Table of ionisation energy and electron affinity for films that contain tellurium

The table below lists the ionisation energy and electron affinity of 9 films that contain tellurium, all calculated with PBEsol in SIESTA 5.4.2.

<table>
<tr><th>crystal</th><th>crystal structure</th><th>film</th><th>ionisation energy (eV)</th><th>electron affinity (eV)</th></tr>
<tr><td>TeSe5(100)</td><td>C2</td><td>21.0 Å</td><td>5.5</td><td>5.0</td></tr>
<tr><td>Ge3SnTe4(010)</td><td>Cm</td><td>8.4 Å</td><td>4.5</td><td>4.0</td></tr>
<tr><td>Ge3Sn2Te3S2(010)</td><td>Cm</td><td>8.3 Å</td><td>4.6</td><td>3.9</td></tr>
<tr><td>Ge2SnTe2Se(010)</td><td>Cm</td><td>4.2 Å</td><td>4.6</td><td>3.9</td></tr>
<tr><td>Mg5Zn5Te6Se4(110)</td><td>–</td><td>11 Å, Se at the surface</td><td>5.6</td><td>3.7</td></tr>
<tr><td>Mg2Cd3Te5(11-20)</td><td>R3m</td><td>6.9 Å</td><td>5.4</td><td>3.4</td></tr>
<tr><td>HgZnTe2(11-20)</td><td>P3m1</td><td>4.5 Å</td><td>5.5</td><td>3.0</td></tr>
<tr><td>Mg4TeS3(11-20)</td><td>P3m1</td><td>4.2 Å</td><td>5.7</td><td>2.9</td></tr>
<tr><td>ScCoTe(110)</td><td>half-Heusler</td><td>4.2 Å</td><td>3.1</td><td>2.8</td></tr>
</table>

With 5.0 eV, TeSe5(100) shows the largest electron affinity in the table, while the smallest electron affinity, 2.8 eV, belongs to ScCoTe(110). For these entries, knowing the electron affinity does not allow the ionisation energy to be judged in any clear way. A mean electron affinity of 4.2 eV is found for the 3 entries that contain selenium, while the remaining entries give 3.3 eV.